The 10 crystals of space group P6/mmm in the table were treated with PBE in FLEUR, and their densities of states near the Fermi level are given as calculated. Unlike the other columns, the mean atomic mass comes from the formula, not from the calculations.

```
crystal   DOS within 0.2 eV of the Fermi level (states/eV per atom)  mean atomic mass (u)
ZrB2                                                           0.10                 37.61
ScBe5                                                          0.26                 15.00
CaZn5                                                          0.36                 61.16
CuGe                                                           0.41                 68.09
LaAg3Si2                                                       0.48                 86.45
ScCo3P2                                                        0.63                 47.28
Ti                                                             0.97                 47.87
LaFe3Sn2                                                       0.98                 90.64
LaNi3Pb2                                                       1.12                121.56
LaOs3Pb2                                                       1.28                187.33
```

Ordered by mean atomic mass, the crystals fall roughly into the same order of density of states near the Fermi level. One departure from this trend concerns CaZn5 and ScCo3P2. Although the mean atomic mass of CaZn5 is higher (61.16 u versus 47.28 u), its density of states near the Fermi level is lower (0.36 states/eV per atom versus 0.63 states/eV per atom). No crystal in the table exceeds LaOs3Pb2 in density of states near the Fermi level, at 1.28 states/eV per atom, and none falls below ZrB2, at 0.10 states/eV per atom. The 4 crystals that contain lanthanum have a mean density of states near the Fermi level of 0.97 states/eV per atom, the others one of 0.46 states/eV per atom.